Table of mean nearest-neighbour distance, minimum optical phonon frequency, bulk modulus and Poisson's ratio for crystals that contain palladium

Below, 18 crystals that contain palladium are listed together with their mean nearest-neighbour distance, minimum optical phonon frequency, bulk modulus and Poisson's ratio. All values were obtained from calculations with MACE-MPA-0 in MACE.

\begin{tabular}{lrrrrr}
\hline
crystal & structure & mean nearest-neighbour distance (Å) & min. optical phonon at Γ (cm⁻¹) & bulk modulus (GPa) & Poisson's ratio \\
\hline
Pd3PtSi2Ge2 & Amm2 & 2.520 & 69.58 & 134.7 & 0.3412 \\
AuPdSn6Bi2 & C2 & 2.860 & 28.67 & 48.4 & 0.4066 \\
CuPd3 & I4/mmm & 2.736 & 118.60 & 145.7 & 0.3477 \\
NiPdSi2 & Pmn2\_1 & 2.356 & 99.15 & 159.3 & 0.3165 \\
Fe4Co3Pd & Cmmm & 2.484 & 111.89 & 192.8 & 0.3223 \\
Co5Pd2 & C2/m & 2.483 & 93.25 & 184.0 & 0.3112 \\
Fe2Ni2PdPt3 & Pmmm & 2.661 & 85.77 & 205.5 & 0.3130 \\
Pd2TeSe3 & P2\_1 & 2.571 & 54.50 & 62.2 & 0.3417 \\
NiPd5Ge3 & Amm2 & 2.478 & 57.70 & 148.7 & 0.3783 \\
FePd & WC type & 2.689 & 116.46 & 166.2 & 0.3380 \\
AuPdSnBi & P3m1 & 2.793 & 63.97 & 75.9 & 0.3884 \\
MnFeCoPd & P4mm & 2.514 & 128.79 & 133.6 & 0.3262 \\
FePd4 & R-3m & 2.683 & 56.76 & 152.6 & 0.3384 \\
PdPtGe2 & Pmc2\_1 & 2.516 & 54.16 & 128.2 & 0.3515 \\
Co2NiPd & P2\_1/m & 2.501 & 97.67 & 185.2 & 0.3071 \\
Fe3Co4Pd5 & Pmmm & 2.613 & 83.35 & 171.7 & 0.2947 \\
NaPd2O3 & R-3m & 2.118 & 95.02 & 49.5 & 0.3646 \\
PdPtW & Imm2 & 2.746 & 104.70 & 296.3 & 0.3067 \\
\hline
\end{tabular}

A general tendency is observed for the Poisson's ratio to fall as the bulk modulus rises. The tendency is not followed by Fe2Ni2PdPt3 and Fe3Co4Pd5. Although the bulk modulus of Fe2Ni2PdPt3 is higher (205.5 GPa against 171.7 GPa), its Poisson's ratio is higher than that of Fe3Co4Pd5 (0.3130 against 0.2947).

Likewise, NiPd5Ge3 is found to have a higher bulk modulus than Pd2TeSe3, 148.7 GPa as opposed to 62.2 GPa, while its Poisson's ratio is nevertheless higher, with 0.3783 for NiPd5Ge3 and 0.3417 for Pd2TeSe3. For the 5 crystals that contain cobalt, the mean Poisson's ratio amounts to 0.3123. For all others it is 0.3487.